Here we give calculated lattice parameter a, minimum optical phonon frequency and band gap for 6 crystals of space group P31m. All values come from r2SCAN runs in VASP 6.6.1.

| crystal | a (Å) | min. optical phonon at Γ (cm⁻¹) | band gap (eV) |
|---|---|---|---|
| Si5SnC6 | 5.462 | 197.5 | 2.8 |
| Si5PbC6 | 5.499 | 163.9 | 2.4 |
| Al3Ga2InP6 | 6.764 | 89.5 | 1.9 |
| GaIn5As2N4 | 6.511 | 60.8 | 0.0 |
| Cd6TeS5 | 7.346 | 38.8 | 1.4 |
| Hg6TeS5 | 7.397 | 19.7 | 0.0 |

Broadly, a higher minimum optical phonon frequency goes with a smaller lattice parameter a in this set. Despite a minimum optical phonon frequency of 89.5 cm⁻¹, higher than the 60.8 cm⁻¹ of GaIn5As2N4, Al3Ga2InP6 has a lattice parameter a of 6.764 Å, which is larger than the 6.511 Å of GaIn5As2N4. In this set, the minimum optical phonon frequency is highest for Si5SnC6 (197.5 cm⁻¹) and lowest for Hg6TeS5 (19.7 cm⁻¹).